## Computed values of elastic constant C13 and basal-plane product of resistivity and mean free path for crystals that contain copper

The following values of elastic constant C13 and basal-plane product of resistivity and mean free path were computed for 10 crystals that contain copper. All calculations were performed with PBE in VASP.

```
crystal            C13 (GPa)  basal-plane product of resistivity and mean free path (×10⁻¹⁶ Ω m²)
CoCu (WC type)          84.4                                                                5.708
CuIr (WC type)         137.0                                                                6.023
Co2Cu (CdI2 type)       91.8                                                                6.990
AlNiCu (P3m1)           84.8                                                                9.307
Al2CoCu (P4/mmm)       124.5                                                               11.085
Al3NiCu2 (P-3m1)        68.7                                                               11.971
CaCuO2 (P4/mmm)         27.6                                                               12.703
Al3NiCu (P3m1)          53.4                                                               13.212
Al2CuIr (P4/mmm)       141.7                                                               17.319
NbCu (NiAs type)       119.5                                                               22.607
```

At one end of the range lies Al2CuIr, whose elastic constant C13 of 141.7 GPa is the highest in the table. At the other end lies CaCuO2, with 27.6 GPa. The basal-plane product of resistivity and mean free path and the elastic constant C13 appear to vary independently of each other in this set. The 3 crystals that contain nickel have a mean elastic constant C13 of 69.0 GPa, whereas the mean for the others is 103.8 GPa.